For 12 crystals of four elements, the table shows density and volume per atom. These are results of SG4 calculations run in VASP 6.6.1. Unlike the other columns, mean atomic mass follows from the formula alone.

```
crystal	structure	mean atomic mass (u)	density (g/cm³)	volume per atom (Å³)
CuAgSi4P6	Cm	39	3.57	18.2
MgCdSeS	Pmm2	62	4.07	25.3
MgGa2SiAs4	I-42m	61	4.45	22.9
Cd2GeSnP4	Aem2	68	4.76	23.5
CuAgSi4As6	Cm	61	4.81	21.1
BaAlGeF	P4/nmm	64	4.97	21.4
ZnCdSeS	Pmm2	72	5.11	23.5
In3CuSb2S2	P-4m2	89	5.52	26.9
ZnCu2GeSe4	I-42m	73	5.64	21.4
Ba2HfSe2S2	I4/mmm	96	5.78	27.7
CdPbAsP	I2_12_12_1	106	6.35	27.8
Cu2HgSnTe4	Fmm2	120	6.75	29.4
```

The tendency is for the volume per atom to be larger in crystals whose mean atomic mass is higher. One exception: ZnCu2GeSe4 has a higher mean atomic mass than MgCdSeS, 73 u against 62 u, but a smaller volume per atom, 21.4 Å³ against 25.3 Å³. Of the crystals listed, Cu2HgSnTe4 has the largest volume per atom (29.4 Å³). The smallest belongs to CuAgSi4P6 (18.2 Å³). Taking the 3 crystals that contain silicon, the volume per atom averages 20.7 Å³, against 25.2 Å³ for the remainder.